Calculated volume per atom, density, density of states near the Fermi level and formation energy for crystals of three elements

The table lists the volume per atom, density, density of states near the Fermi level and formation energy of 11 crystals of three elements, calculated with PBEsol in CP2K.

| crystal | volume per atom (Å³) | density (g/cm³) | DOS within 0.2 eV of the Fermi level (states/eV per atom) | formation energy (eV/atom) |
|---|---|---|---|---|
| HfTaN2 (P-3m1) | 11.13 | 14.45 | 0.398 | −1.38 |
| WSiC2 (R3m) | 11.56 | 8.47 | 0.388 | 0.29 |
| TiNi2Ge (Pmmn) | 12.40 | 7.96 | 0.525 | −0.53 |
| Al3CoCu (P3m1) | 13.96 | 4.84 | 0.269 | −0.37 |
| TiTaSi4 (F222) | 14.21 | 6.64 | 0.252 | −0.64 |
| Ti2VGe6 (C222) | 15.50 | 6.93 | 0.410 | −0.38 |
| Nb4ZnPt (C2/m) | 16.75 | 10.44 | 0.837 | −0.12 |
| In2Pd3Bi2 (C2/m) | 21.99 | 10.43 | 0.432 | −0.33 |
| TlAuSe2 (I-4m2) | 24.80 | 9.36 | 0.714 | 0.04 |
| RbIn3Se2 (P6/mmm) | 28.73 | 5.66 | 0.348 | −0.32 |
| Na5Sr2Bi3 (I4/mmm) | 35.61 | 4.28 | 0.030 | −0.48 |

Across the table, Nb4ZnPt is at the top end of the density of states near the Fermi level range with 0.837 states/eV per atom, and Na5Sr2Bi3 is at the bottom end with 0.030 states/eV per atom. Ranked by density, the crystals largely follow the same ranking in density of states near the Fermi level, but the match is not exact.

HfTaN2 is an exception to this: its density is higher than that of TiNi2Ge (14.45 g/cm³ against 7.96 g/cm³), yet its density of states near the Fermi level is lower (0.398 states/eV per atom against 0.525 states/eV per atom). A further case concerns WSiC2 and Ti2VGe6. Here WSiC2 has the higher density, 8.47 g/cm³ against 6.93 g/cm³ for Ti2VGe6, and its density of states near the Fermi level (0.388 states/eV per atom) is still lower than that of Ti2VGe6 (0.410 states/eV per atom). A close match in density (10.44 g/cm³ for Nb4ZnPt, 10.43 g/cm³ for In2Pd3Bi2) does not carry over to density of states near the Fermi level, which is 0.837 states/eV per atom for Nb4ZnPt and 0.432 states/eV per atom for In2Pd3Bi2.